Films with (001) faces that contain silicon: density of states near the Fermi level and work function

The table below lists density of states near the Fermi level and work function for 7 films with (001) faces that contain silicon, calculated with WC in SIESTA. Geometries come from an earlier relaxation with PBE.

```
crystal        crystal structure    film  DOS within 0.2 eV of the Fermi level (states/eV per atom)  work function (eV)
W2MoSi6(001)                C2/m  17.9 Å                                                        0.3                3.89
PtSi(001)                   Pnma   9.0 Å                                                        0.4                4.80
WSiGe(001)                  C2/m  18.3 Å                                                        0.4                4.80
VW2Si6(001)                 Fmmm   6.8 Å                                                        0.7                4.44
NiSi(001)                   Pnma   8.4 Å                                                        0.5                4.34
PdSi(001)                  P2_13   9.8 Å                                                        0.4                4.64
TiTa2Si6(001)               C222   6.6 Å                                                        1.0                4.07
```

The highest density of states near the Fermi level in the table belongs to TiTa2Si6(001) at 1.0 states/eV per atom, the lowest to W2MoSi6(001) at 0.3 states/eV per atom. In this table, work function and density of states near the Fermi level show no clear relation.